Calculated values of elastic constant C13 and minimum optical phonon frequency for a set of crystals that contain indium

For this table we calculated the elastic constant C13 and minimum optical phonon frequency of 17 crystals that contain indium, using SevenNet-0 as implemented in SevenNet. No calculation was needed for the mean atomic mass, because it is set by the formula of each crystal.

| crystal | C13 (GPa) | mean atomic mass (u) | min. optical phonon at Γ (cm⁻¹) |
|---|---|---|---|
| ScInN2 (P4/nmm) | 131 | 47 | 107.0 |
| AlInO3 (R3c) | 87 | 38 | 138.2 |
| AlInSe3 (R-3) | 37 | 76 | 35.1 |
| In6Ni (P4/mmm) | 39 | 107 | −26.8 |
| LuScAlInO6 (R3) | 64 | 46 | 105.3 |
| La3ScIn4 (I4mm) | 43 | 115 | 41.8 |
| In2CuSnO6 (P-6m2) | 101 | 51 | 68.1 |
| GaInCu2O4 (P-3m1) | 108 | 47 | 33.6 |
| In3SbAsP (P3m1) | 29 | 95 | 33.6 |
| Sc3GaInN5 (R3m) | 115 | 39 | 49.5 |
| CuInS2 (P6_3/mmc) | 42 | 61 | 15.4 |
| In2Au3SnBi3 (P3m1) | 49 | 174 | 20.3 |
| Sc4InN5 (R3m) | 94 | 36 | 62.0 |
| InAuSn (P4/nmm) | 42 | 144 | 28.2 |
| YScInN3 (I4mm) | 111 | 48 | 115.7 |
| ScZn3InO6 (R3m) | 87 | 41 | 52.5 |
| Sc3In2N5 (I4/mmm) | 134 | 43 | 90.4 |

The highest elastic constant C13 in this set belongs to Sc3In2N5 (134 GPa). The lowest belongs to In3SbAsP (29 GPa). As a rule of thumb for this set, the higher the minimum optical phonon frequency, the higher the elastic constant C13, with some exceptions. One exception is AlInO3. Its minimum optical phonon frequency is higher than that of Sc3GaInN5 (138.2 cm⁻¹ against 49.5 cm⁻¹), yet its elastic constant C13 is lower (87 GPa against 115 GPa). ScInN2 and LuScAlInO6 have nearly the same minimum optical phonon frequency (107.0 cm⁻¹ and 105.3 cm⁻¹), but their elastic constants C13 clearly differ: 131 GPa against 64 GPa.

The phonon frequencies are listed below. Any negative number here marks an imaginary frequency, which shows that the structure is unstable in this form.